### Computed Fermi velocity and density of states near the Fermi level for crystals that contain tin

The Fermi velocity and density of states near the Fermi level of 8 crystals that contain tin were computed at the rSCAN level with GPAW 26.7.0. The table below gives the results. The geometries came from an earlier relaxation with PBEsol. The mean atomic masses were derived from the formulas alone.

```
crystal,structure,mean Fermi velocity (×10⁵ m/s),mean atomic mass (u),DOS within 0.2 eV of the Fermi level (states/eV per atom)
CuAgPdSn,F-43m,11.09,99,0.303
Ag3Sn,Cu3Au type,12.36,111,0.277
CdSnAs2,R-3m,7.76,95,0.517
CoCuAgSn,F-43m,7.57,87,0.298
ZnSnTe2,R-3m,7.56,110,0.285
BaSn,Cmcm,3.46,128,0.323
Ge2Sn,I4/mmm,12.68,88,0.485
CuAgAuSn,F-43m,11.60,122,0.221
```

The mean atomic mass and the Fermi velocity showed no evident connection across these crystals. The mean Fermi velocity was 10.65 ×10⁵ m/s for the 4 crystals that contain silver and 7.87 ×10⁵ m/s for all other entries. Ge2Sn had the highest Fermi velocity, at 12.68 ×10⁵ m/s, and BaSn the lowest, at 3.46 ×10⁵ m/s. For CoCuAgSn the mean atomic mass was 87 u and the Fermi velocity 7.57 ×10⁵ m/s. For Ge2Sn the mean atomic mass was close, at 88 u, but the Fermi velocity was 12.68 ×10⁵ m/s.